For 10 crystals of space group P6_3, the volume per atom and formation energy listed here come from calculations with r2SCAN, carried out in VASP. The mean atomic mass does not come from the calculations at all but simply from the composition in the formula.

```
crystal,volume per atom (Å³),formation energy (eV/atom),mean atomic mass (u)
Ge3As4,26.8,0.1819,74
La3AgGeS7,23.3,-1.7832,68
SnSiO4,19.2,-2.2168,35
KGaSiO4,14.9,-2.5806,29
RbAlSiO4,15.1,-3.0663,29
KAlSiO4,14.4,-3.0675,23
KScSiO4,16.7,-3.1205,25
KNaBeF4,15.0,-3.2553,21
RbNaBeF4,16.2,-3.2626,28
CsNaBeF4,17.8,-3.2714,34
```

KAlSiO4 has the smallest volume per atom in the table (14.4 Å³), and Ge3As4 the largest (26.8 Å³). Broadly speaking, a higher mean atomic mass goes hand in hand with a larger volume per atom in this table. KGaSiO4 and KScSiO4 go against the tendency: KGaSiO4 has the higher mean atomic mass of the two (29 u against 25 u), while its volume per atom is smaller (14.9 Å³ against 16.7 Å³). Replacing a single element with the next one down its group of the periodic table raises the volume per atom at every step: KNaBeF4 15.0 Å³, RbNaBeF4 16.2 Å³, CsNaBeF4 17.8 Å³.